# Band gap, volume per atom and formation energy for a set of crystals of four elements

For 9 crystals of four elements we calculated the band gap, volume per atom and formation energy with PW91, using VASP 6.6.1, and collected the results in the table below. Unlike the other columns, the mean atomic mass does not come from the calculations but from the formula of each crystal.

| crystal | structure | mean atomic mass (u) | band gap (eV) | volume per atom (Å³) | formation energy (eV/atom) |
|---|---|---|---|---|---|
| Ga2InAsN2 | P3m1 | 59.5 | 0.00 | 16.905 | −0.0269 |
| Na2Re2AsP | P4mm | 87.4 | 0.00 | 19.006 | −0.1565 |
| Na2MnZnO4 | P-6m2 | 28.8 | 0.00 | 13.007 | −1.3860 |
| Zr3Co2WSi3 | Amm2 | 73.3 | 0.00 | 15.604 | −0.7317 |
| BaGeCO | P3m1 | 59.5 | 0.37 | 18.061 | −0.6086 |
| Ga2InAsP2 | P3m1 | 65.2 | 0.37 | 23.648 | −0.3209 |
| Sr2ScNbO6 | P4/mmm | 40.9 | 0.71 | 13.757 | −3.1187 |
| ZrSiGe2O8 | Pmmm | 32.7 | 1.15 | 10.365 | −2.2253 |
| LaLu2YO6 | P4/mmm | 67.4 | 2.07 | 14.822 | −3.1594 |

Ga2InAsP2 has the largest volume per atom in the table, at 23.648 Å³. The smallest volume per atom belongs to ZrSiGe2O8, at 10.365 Å³. As a rule, the volume per atom is larger where the formation energy is higher. This is a tendency, not a strict law. Ga2InAsN2 and Ga2InAsP2 go against this tendency. Ga2InAsN2 has the higher formation energy of the two (−0.0269 eV/atom against −0.3209 eV/atom), yet its volume per atom (16.905 Å³) is smaller than that of Ga2InAsP2 (23.648 Å³). Calculations of this kind do not tell us whether all of these crystals can actually be made. Some of them exist only on paper.